## Films with (110) faces compared by band gap and electron affinity

The table lists the band gap and electron affinity of 13 films with (110) faces, calculated with revTPSS in VASP 6.6.1. All crystal structures had first been relaxed with PBEsol.

\begin{tabular}{lrrrr}
\hline
crystal & crystal structure & film & band gap (eV) & electron affinity (eV) \\
\hline
CsCl(110) & CsCl type & 8.6 Å & 4.7 & 0.790 \\
SiGeO4(110) & C222\_1 & 5.0 Å & 4.6 & 3.937 \\
NaSi2N3(110) & Cmc2\_1 & 4.8 Å & 2.9 & 1.260 \\
LiInSe2(110) & I-42d & 4.2 Å & 2.5 & 3.486 \\
LaSO(110) & Cmce & 5.4 Å & 2.4 & 1.624 \\
Zn2SeS(110) & – & 8 Å, S at the surface & 2.2 & 3.681 \\
CuBS2(110) & I-42d & 7.0 Å & 1.5 & 3.859 \\
InAgS2(110) & I-42d & 8.2 Å & 1.4 & 4.458 \\
InAs(110) & – & 9 Å, As at the surface & 1.0 & 3.939 \\
AgBr(110) & – & 14 Å, Ag at the surface & 0.8 & 4.448 \\
In2SbAs(110) & – & 9 Å, Sb at the surface & 0.7 & 3.793 \\
InN(110) & zinc blende & 7.1 Å & 0.7 & 4.582 \\
Hg5Te3Se2(110) & – & 12 Å, Se at the surface & 0.3 & 4.753 \\
\hline
\end{tabular}

Of these, Hg5Te3Se2(110) has the largest electron affinity (4.753 eV) and CsCl(110) the smallest electron affinity (0.790 eV). As a tendency, the electron affinity is smaller where the band gap is larger. InAgS2(110) and In2SbAs(110) go against it. Although the band gap of InAgS2(110) (1.4 eV) is larger than that of In2SbAs(110) (0.7 eV), its electron affinity (4.458 eV) is larger than the 3.793 eV of In2SbAs(110).